The following table gives calculated values for 8 crystals of space group P4/mmm that contain selenium: the lattice parameter a, density, band gap and formation energy, obtained with SCAN in VASP.

| crystal | a (Å) | density (g/cm³) | band gap (eV) | formation energy (eV/atom) |
|---|---|---|---|---|
| GaInSe2 | 4.009 | 6.19 | 0.00 | -0.39 |
| BaZrSeO2 | 4.298 | 5.72 | 2.11 | -2.80 |
| SiH2Se | 3.352 | 3.37 | 0.00 | 0.24 |
| SrZrSeO2 | 4.182 | 5.09 | 2.28 | -2.84 |
| Pb2SeS | 4.280 | 7.88 | 0.47 | -0.61 |
| CaZrSeO2 | 4.105 | 4.37 | 2.33 | -2.79 |
| SnPb3Te3Se | 4.504 | 7.71 | 0.00 | -0.39 |
| ZrPbSeO2 | 4.151 | 7.20 | 1.17 | -2.05 |

Crystals with a larger band gap tend to have a lower formation energy, though not without exception. Not every pair follows the tendency. CaZrSeO2 has the larger band gap (2.33 eV, compared with 2.11 eV for BaZrSeO2), yet its formation energy is higher (-2.79 eV/atom, compared with -2.80 eV/atom). Consider CaZrSeO2 2.33 eV, SrZrSeO2 2.28 eV, BaZrSeO2 2.11 eV. Replacing one element with the next one down its group lowers the band gap at every step. A mean band gap of 1.97 eV is found for the 4 crystals that contain oxygen, against 0.12 eV for the remaining ones.